**Ionisation energy, electron affinity and minimum direct gap of films with (100) faces**

For 12 films with (100) faces we calculated the ionisation energy, electron affinity and minimum direct gap with PBE, using GPAW. The results are collected in the table below. Before these calculations, all structures had been relaxed with PBEsol.

<table>
<tr><th>crystal</th><th>crystal structure</th><th>film</th><th>ionisation energy (eV)</th><th>electron affinity (eV)</th><th>minimum direct gap (eV)</th></tr>
<tr><td>HfO2(100)</td><td>–</td><td>7 Å, O at the surface</td><td>5.71</td><td>2.019</td><td>3.8</td></tr>
<tr><td>CsScF4(100)</td><td>I-4m2</td><td>16.2 Å</td><td>7.91</td><td>2.325</td><td>5.8</td></tr>
<tr><td>CaPbH4(100)</td><td>Pmn2_1</td><td>9.0 Å</td><td>3.15</td><td>2.352</td><td>1.2</td></tr>
<tr><td>LiZnPS4(100)</td><td>I-4</td><td>8.6 Å</td><td>6.04</td><td>3.329</td><td>2.8</td></tr>
<tr><td>AlGaInAs3(100)</td><td>Imm2</td><td>4.1 Å</td><td>5.01</td><td>3.482</td><td>1.5</td></tr>
<tr><td>Ga5As3P2(100)</td><td>Imm2</td><td>3.9 Å</td><td>5.23</td><td>3.487</td><td>1.7</td></tr>
<tr><td>Pb5TeSe4(100)</td><td>C2/m</td><td>12.6 Å</td><td>4.36</td><td>3.668</td><td>0.7</td></tr>
<tr><td>Al4GaAs5(100)</td><td>I-4</td><td>9.0 Å</td><td>4.79</td><td>4.231</td><td>0.6</td></tr>
<tr><td>Cd5SeS4(100)</td><td>Imm2</td><td>8.3 Å</td><td>5.97</td><td>4.272</td><td>1.7</td></tr>
<tr><td>ZnGeN2(100)</td><td>Pna2_1</td><td>8.2 Å</td><td>5.50</td><td>4.295</td><td>1.3</td></tr>
<tr><td>Al2GaAsP2(100)</td><td>Imm2</td><td>11.7 Å</td><td>5.46</td><td>4.332</td><td>1.4</td></tr>
<tr><td>IrSbTe(100)</td><td>Pca2_1</td><td>12.8 Å</td><td>4.77</td><td>4.570</td><td>0.4</td></tr>
</table>

In most rows, a higher ionisation energy is paired with a larger minimum direct gap. Treat this as a tendency, not a rule. Al4GaAs5(100) and CaPbH4(100) go against this tendency. The ionisation energy of Al4GaAs5(100) (4.79 eV) is higher than that of CaPbH4(100) (3.15 eV), yet its minimum direct gap (0.6 eV) is smaller than the minimum direct gap of CaPbH4(100) (1.2 eV). ZnGeN2(100) and AlGaInAs3(100) are a further exception. The ionisation energy is higher for ZnGeN2(100) (5.50 eV) than for AlGaInAs3(100) (5.01 eV), but the minimum direct gap does not follow, since 1.3 eV for ZnGeN2(100) is smaller than 1.5 eV for AlGaInAs3(100). The largest minimum direct gap in the table belongs to CsScF4(100), and the smallest minimum direct gap belongs to IrSbTe(100).